Below are the change in volume per atom and distance to the site's neighbours of 10 point defects in crystals that contain silicon, as calculated using SevenNet-l3i5 in SevenNet.

```
crystal	crystal structure	defect	change in volume (%)	mean distance to neighbours (Å)
BaSi2	CdI2 type	16.7% Ta	2.5	2.7139
Si9Ge5	Imm2	5.56% P	0.1	2.4364
Si3N4	Fd-3m	12.5% C	2.0	1.8578
SiC	R3m	4.17% B	-1.2	1.7953
Si5Ge	P2/m	Sb-doped, cell of 24 atoms	1.7	2.5745
PtSi	Pnma	6.25% Al	0.2	2.6674
Si2GeN4	R3m	Se-doped, cell of 28 atoms	7.2	2.3072
Si7Sn5	Cm	14.3% As	1.5	2.7091
TiSi2	Cmcm	5% Ge	0.9	2.8033
TiSiN2O	Cc	Ge-doped, cell of 30 atoms	1.6	1.8211
```

At the top of the range for change in volume per atom is Se-doped Si2GeN4, with 7.2 %. At the bottom is SiC with 4.17% B, with −1.2 %. For this set of crystals, knowing the distance to the site's neighbours gives little guide to the change in volume per atom. Splitting the table, the 3 crystals that contain nitrogen give a mean change in volume per atom of 3.6 % and the others 0.8 %.